### Films that contain sulfur and their electron affinity, minimum direct gap and ionisation energy

Listed here are 12 films that contain sulfur together with their electron affinity, minimum direct gap and ionisation energy. The calculations used HSEsol as implemented in VASP 6.6.1. Geometries come from a prior relaxation with PBE.

| crystal | crystal structure | film | electron affinity (eV) | minimum direct gap (eV) | ionisation energy (eV) |
|---|---|---|---|---|---|
| CaMgS2(10-10) | R-3m | 5.6 Å | 2.3 | 2.99 | 5.3 |
| Zn2SeS(10-10) | P6_3mc | 10.3 Å | 3.9 | 2.34 | 6.3 |
| Hg2SeS(11-20) | P3m1 | 4.3 Å | 4.0 | 2.24 | 6.2 |
| Al2CS(11-20) | R3m | 10.4 Å | 3.6 | 1.70 | 5.3 |
| In2TeS(100) | Pmn2_1 | 8.5 Å | 4.1 | 1.82 | 5.9 |
| Li4SiGeS6(010) | Cm | 17.7 Å | 3.3 | 3.50 | 6.7 |
| ZnCd2S3(100) | I-4m2 | 8.1 Å | 4.0 | 2.72 | 6.7 |
| MgZnSeS(11-20) | P3m1 | 4.1 Å | 3.0 | 4.07 | 7.1 |
| AgBiS(010) | Pnma | 4.4 Å | 4.6 | 0.97 | 5.5 |
| AuPS4(100) | I-4 | 13.1 Å | 5.3 | 1.20 | 6.5 |
| CdS(110) | zinc blende | 4.1 Å | 3.6 | 3.04 | 6.7 |
| Cu2SnS3(010) | Cc | 17.4 Å | 4.9 | 0.74 | 5.7 |

MgZnSeS(11-20) and Cu2SnS3(010) mark the two ends of the range in minimum direct gap, with 4.07 eV and 0.74 eV. On the whole, minimum direct gap runs against electron affinity: where the electron affinity is larger, the minimum direct gap tends to be smaller. ZnCd2S3(100) and Al2CS(11-20) go against this: ZnCd2S3(100) has the larger electron affinity of the two (4.0 eV against 3.6 eV), yet its minimum direct gap is larger, 2.72 eV against 1.70 eV. The tendency also fails for Li4SiGeS6(010) and CaMgS2(10-10). Although Li4SiGeS6(010) has the larger electron affinity of the two (3.3 eV versus 2.3 eV), its minimum direct gap is larger: 3.50 eV against 2.99 eV. The mean minimum direct gap is 3.04 eV among the 3 crystals that contain zinc and 2.02 eV among the others.